### Computed maximum zone-centre phonon frequency without LO shift, effective electron mass and minimum optical phonon frequency of crystals that contain caesium

The table lists maximum zone-centre phonon frequency without LO shift, effective electron mass and minimum optical phonon frequency for 15 crystals that contain caesium. All values were calculated with LDA in VASP 6.6.1.

| crystal | max. phonon at Γ, no LO shift (cm⁻¹) | electron mass (mₑ) | min. optical phonon at Γ (cm⁻¹) |
|---|---|---|---|
| CsKO (half-Heusler) | 193.2 | 0.35 | 131.73 |
| CsCaH3 (cubic perovskite) | 1112.9 | 0.41 | 117.27 |
| Cs2NaYF6 (Fm-3m) | 493.8 | 0.43 | 74.31 |
| Cs2CdSe2O6 (R-3m) | 794.1 | 0.62 | 69.42 |
| CsYTe2 (R-3m) | 180.3 | 0.40 | 57.84 |
| Cs2ICl (R-3m) | 115.2 | 0.34 | 52.90 |
| CsCdCl3 (cubic perovskite) | 261.3 | 0.24 | 48.69 |
| CsBa2PBr2 (P-6m2) | 240.1 | 0.34 | 38.61 |
| CsBa2PCl2 (P-6m2) | 250.0 | 0.42 | 37.52 |
| Cs2RbTaSe8 (I-42m) | 296.6 | 0.62 | 12.27 |
| Cs2Zn3SeN2 (P6/mmm) | 868.0 | 0.25 | -47.90 |
| Cs2Zn3TeN2 (P6/mmm) | 825.1 | 0.22 | -48.59 |
| Cs2KYF6 (Fm-3m) | 515.7 | 0.45 | -69.05 |
| Cs2InBiF6 (Fm-3m) | 429.9 | 0.36 | -80.62 |
| Cs2RbBiF6 (Fm-3m) | 491.4 | 0.97 | -99.00 |

Sorting the table by maximum zone-centre phonon frequency without LO shift leaves the effective electron mass without any clear pattern. The table gives the phonon frequencies. Imaginary frequencies are written with a minus sign, and their presence means this form of the structure is not stable.